We calculate the Debye temperature, longitudinal speed of sound and bulk modulus of 16 crystals that contain sodium with SevenNet-0, using SevenNet 0.13.0, and collect the results in the table below.

```
crystal         structure  elastic Debye temperature (K)  longitudinal speed of sound (km/s)  bulk modulus (GPa)
NaAuHg              P-6m2                            127                                 2.1                  28
Na3I2Cl              C2/c                            171                                 2.9                  16
Na3ICl2              C2/c                            212                                 3.4                  18
Na2CuW2O8             P-1                            295                                 3.9                  56
NaSn2HO5               Cm                            315                                 4.3                  53
NaYSeS                 Cm                            277                                 4.3                  41
Na4GeO3                Cc                            339                                 4.5                  33
Na5Li3HfO6             R3                            443                                 5.5                  64
Na2TaNbO6              R3                            436                                 5.7                 111
Na8TiSiO8              P1                            445                                 5.8                  51
NaTa2Ag3Sb2O12         R3                            442                                 5.9                 169
Na4Ta3SbO12           P-1                            528                                 6.0                 120
Na3Ti2CoO6           C2/m                            500                                 6.3                 100
Na2NbSbO6             R-3                            552                                 6.9                 133
Na4Ta3NbO12         Im-3m                            579                                 7.3                 190
KNaTaNbO6            Pmmm                            600                                 7.5                 181
```

Of all entries, KNaTaNbO6 shows the highest Debye temperature (600 K) and NaAuHg the lowest (127 K). Sort the table by Debye temperature, and the longitudinal speed of sound mostly increases along with it. Na2CuW2O8 does not fit this tendency: its Debye temperature is higher than that of NaYSeS (295 K against 277 K), yet its longitudinal speed of sound is lower, 3.9 km/s against 4.3 km/s. The mean Debye temperature is 456 K for the 12 crystals that contain oxygen and 197 K for the rest.